We calculated the net spin moments per atom for 8 crystals of space group Cm using r2SCAN in VASP 6.6.1, and the results are gathered in the table. Keep in mind that the mean atomic mass is simply worked out from the formula and is not an output of the calculations.

| crystal | mean atomic mass (u) | net moment per atom (μB) |
|---|---|---|
| MnCdS2 | 58 | 0.00 |
| MnCdSe2 | 81 | 0.00 |
| MnCdTe2 | 106 | 0.00 |
| Ni2Pt3Ir5 | 166 | 0.18 |
| MnH4BrClO2 | 23 | 0.56 |
| Li4Co3OF8 | 23 | 0.56 |
| Co3Rh2Ir | 96 | 1.37 |
| Co3PtRh2 | 96 | 1.39 |

For the 3 entries that contain cobalt, the net spin moment per atom averages 1.11 μB. For all other entries the average is 0.15 μB. If you sort the entries by mean atomic mass, the net spin moment per atom does not follow any clear pattern.